Calculated maximum gap near the Fermi level, distance to the site's neighbours and change in volume per atom for point defects in crystals that contain gallium

We calculated the maximum gap near the Fermi level, distance to the site's neighbours and change in volume per atom of 11 point defects in crystals that contain gallium with PBE, using VASP 6.6.1. The results are shown in the table below.

\begin{tabular}{lrrrrr}
\hline
crystal & crystal structure & defect & max. gap near the Fermi level (eV) & mean distance to neighbours (Å) & change in volume (\%) \\
\hline
AlGa2As3 & Imm2 & Zn-doped, cell of 30 atoms & 0.68 & 2.47 & -0.2 \\
Al3GaAs3P & R3m & Zn-doped, cell of 32 atoms & 1.29 & 2.43 & -0.1 \\
Ga5AsP4 & I-4 & Ge-doped, cell of 40 atoms & 1.22 & 2.44 & 0.1 \\
ScGaO3 & R3c & Si-doped, cell of 40 atoms & 3.27 & 1.85 & 0.6 \\
AlGaIn2N4 & Pm & Zn-doped, cell of 32 atoms & 0.58 & 2.11 & 0.8 \\
GaP & zinc blende & 6.25\% Mg & 1.52 & 2.49 & 1.0 \\
GaN & wurtzite & 25\% Zn & 1.18 & 2.01 & 1.0 \\
Al2Ga3As5 & Imm2 & Hg-doped, cell of 30 atoms & 0.53 & 2.63 & 1.3 \\
GaB4P5 & Cm & Se-doped, cell of 30 atoms & 0.42 & 2.18 & 1.4 \\
Al4GaP5 & I-4 & 20\% Se & 1.81 & 2.54 & 1.9 \\
GaAlN2 & Cm & As-doped, cell of 36 atoms & 1.77 & 2.27 & 4.8 \\
\hline
\end{tabular}

The crystal with the largest distance to the site's neighbours is Hg-doped Al2Ga3As5 (2.63 Å), and the one with the smallest distance to the site's neighbours is Si-doped ScGaO3 (1.85 Å). In this table, the change in volume per atom and the distance to the site's neighbours do not seem to be related in any clear way.